This table holds calculated values of the mean nearest-neighbour distance, density and density of states near the Fermi level for 19 crystals of two elements. All calculations used optB88-vdW and were run in VASP 6.6.1.

| crystal | structure | mean nearest-neighbour distance (Å) | density (g/cm³) | DOS within 0.2 eV of the Fermi level (states/eV per atom) |
|---|---|---|---|---|
| SiC | P3m1 | 1.81 | 3.0 | 0.25 |
| TaC | rock salt | 2.24 | 14.2 | 0.33 |
| Cr3Si | Pm-3n | 2.32 | 6.7 | 0.71 |
| HfC | rock salt | 2.32 | 12.6 | 0.14 |
| CdO | rock salt | 2.38 | 7.9 | 0.26 |
| IrSe2 | rutile | 2.48 | 9.0 | 1.19 |
| ZnNi3 | Cu3Au type | 2.53 | 8.8 | 1.03 |
| Ni3Sn | Fm-3m | 2.57 | 9.4 | 0.71 |
| NiRu | R-3m | 2.59 | 10.6 | 1.36 |
| Cu2Ag | I4/mmm | 2.60 | 9.3 | 0.30 |
| Li3Ga2 | R-3m | 2.66 | 3.5 | 0.20 |
| V3Mo5 | Im-3m | 2.68 | 8.9 | 0.55 |
| RhRe | P4/mmm | 2.70 | 16.7 | 0.97 |
| ZrSi | Cmmm | 2.73 | 5.4 | 0.45 |
| Li3Al2 | R-3m | 2.74 | 1.5 | 0.20 |
| NbRe2 | I4/mmm | 2.75 | 16.0 | 0.83 |
| ZrAl3 | Cu3Au type | 2.90 | 4.1 | 0.46 |
| YMg3 | Fm-3m | 3.15 | 2.8 | 0.47 |
| LaBi | rock salt | 3.32 | 7.9 | 0.12 |

LaBi has the largest mean nearest-neighbour distance in the table, 3.32 Å, and SiC the smallest, 1.81 Å. The mean nearest-neighbour distance does not follow the density in any clear way in this set.